The following 9 crystals of space group I-4 were calculated with PBEsol in the unnamed code. The table gives their density, transverse speed of sound and bulk modulus.

```
crystal      density (g/cm³)  transverse speed of sound (km/s)  bulk modulus (GPa)
LiCuHgPbTe4            6.513                             1.300                  35
CaMgGaAgSe4            4.279                             1.445                  48
ZnAg2SiSe4             5.528                             1.777                  62
GaInAg2S4              4.903                             1.959                  68
InAg2BS4               4.976                             1.998                  79
GaAg2BS4               4.827                             2.193                  86
AlAg2BS4               4.372                             2.337                  88
Mg2SiGeAs4             3.893                             2.577                  59
Al5AsN4                3.602                             4.895                 160
```

Across the table, LiCuHgPbTe4 is at the top end of the density range with 6.513 g/cm³, and Al5AsN4 is at the bottom end with 3.602 g/cm³. The density mostly decreases as the transverse speed of sound increases, with some exceptions. One exception is InAg2BS4 compared with CaMgGaAgSe4. Its transverse speed of sound of 1.998 km/s exceeds the 1.445 km/s of CaMgGaAgSe4, while its density of 4.976 g/cm³ is higher than the 4.279 g/cm³ of CaMgGaAgSe4. Replacing one element by the next heavier one in its group raises the density at every step: AlAg2BS4 4.372 g/cm³, GaAg2BS4 4.827 g/cm³, InAg2BS4 4.976 g/cm³.